The 12 crystals of space group P6_3/mmc below are listed with their mean nearest-neighbour distance, minimum direct gap and density, computed by AM05 in VASP 6.6.1. The column of mean atomic mass is obtained directly from the composition.

| crystal | mean nearest-neighbour distance (Å) | minimum direct gap (eV) | density (g/cm³) | mean atomic mass (u) |
|---|---|---|---|---|
| LiAgF2 | 2.14 | 2.0 | 5.792 | 38.2 |
| MgWN2 | 2.12 | 1.7 | 10.201 | 59.0 |
| MgMoN2 | 2.12 | 1.6 | 6.458 | 37.1 |
| InCuO2 | 1.92 | 0.7 | 6.354 | 52.6 |
| SnO2 | 1.91 | 1.6 | 2.893 | 50.2 |
| AlN | 1.91 | 3.4 | 3.486 | 20.5 |
| GaN | 1.90 | 1.5 | 6.208 | 41.9 |
| CuScO2 | 1.89 | 2.4 | 4.606 | 35.1 |
| AlCuO2 | 1.87 | 2.6 | 5.113 | 30.6 |
| GeO2 | 1.72 | 3.0 | 2.784 | 34.9 |
| SiO2 | 1.61 | 5.6 | 1.939 | 20.0 |
| C | 1.54 | 5.2 | 3.553 | 12.0 |

A higher mean atomic mass mostly goes with a smaller minimum direct gap in these crystals. An exception is MgWN2: its mean atomic mass is higher than that of GaN (59.0 u against 41.9 u), yet its minimum direct gap is larger (1.7 eV against 1.5 eV). Of the crystals listed, SiO2 has the largest minimum direct gap (5.6 eV) and InCuO2 the smallest (0.7 eV). In the series SiO2 5.6 eV, GeO2 3.0 eV, SnO2 1.6 eV, only one element changes, descending its group, and the minimum direct gap falls at every step.